This page collects the calculated effective electron mass and effective hole mass of 7 crystals of space group P6_3mc, obtained with PBE+D3(BJ) in CP2K. Before these calculations, the crystal structures had been relaxed with PBE. The mean atomic mass column is derived from the formula, not computed.

<table>
<tr><th>crystal</th><th>electron mass (mₑ)</th><th>hole mass (mₑ)</th><th>mean atomic mass (u)</th></tr>
<tr><td>Li6MgO4</td><td>0.57</td><td>1.48</td><td>11.8</td></tr>
<tr><td>SiC</td><td>0.38</td><td>0.63</td><td>20.0</td></tr>
<tr><td>K6HgTe4</td><td>0.28</td><td>0.76</td><td>86.0</td></tr>
<tr><td>K6MgTe4</td><td>0.27</td><td>0.84</td><td>69.9</td></tr>
<tr><td>K6ZnTe4</td><td>0.26</td><td>0.77</td><td>73.7</td></tr>
<tr><td>ZnS</td><td>0.17</td><td>0.39</td><td>48.7</td></tr>
<tr><td>CdS</td><td>0.12</td><td>0.31</td><td>72.2</td></tr>
</table>

In most cases, a crystal with a larger effective hole mass also has a larger effective electron mass. K6MgTe4 and SiC are an exception. With 0.84 mₑ against 0.63 mₑ, K6MgTe4 has the larger effective hole mass, yet its effective electron mass of 0.27 mₑ is smaller than the 0.38 mₑ of SiC. Li6MgO4 has the largest effective hole mass in the table, 1.48 mₑ, and CdS the smallest effective hole mass, 0.31 mₑ.